### Table of calculated mean nearest-neighbour distance and surface energy for films with (10-11) faces

The following table contains 13 films with (10-11) faces. For each, the mean nearest-neighbour distance and surface energy were computed with PBEsol in GPAW.

| crystal | crystal structure | film | mean nearest-neighbour distance (Å) | surface energy (J/m²) |
|---|---|---|---|---|
| TiO2(10-11) | P3_221 | 7.8 Å | 1.809 | 0.270 |
| Al(10-11) | hcp | 10.9 Å | 2.828 | 1.014 |
| Ga2Se3(10-11) | R-3c | 8.0 Å | 2.477 | −0.004 |
| SiC2(10-11) | P-3m1 | 11.9 Å | 1.619 | 2.138 |
| Sc(10-11) | hcp | 5.0 Å | 3.019 | 1.290 |
| BaCd2Sb2(10-11) | P-3m1 | 7.3 Å | 2.910 | 0.320 |
| GeP3(10-11) | R-3m | 15.4 Å | 2.286 | 0.568 |
| Al2S3(10-11) | R-3c | 7.5 Å | 2.346 | 0.257 |
| Y2C(10-11) | R-3m | 12.2 Å | 2.385 | 1.272 |
| Te(10-11) | P3_121 | 8.4 Å | 2.755 | 0.611 |
| Re(10-11) | hcp | 10.5 Å | 2.649 | 3.728 |
| Ba2N(10-11) | R-3m | 10.1 Å | 2.631 | 0.297 |
| As3P(10-11) | R-3m | 10.8 Å | 2.402 | 0.339 |

For the crystals listed, the surface energy gives no reliable indication of the mean nearest-neighbour distance.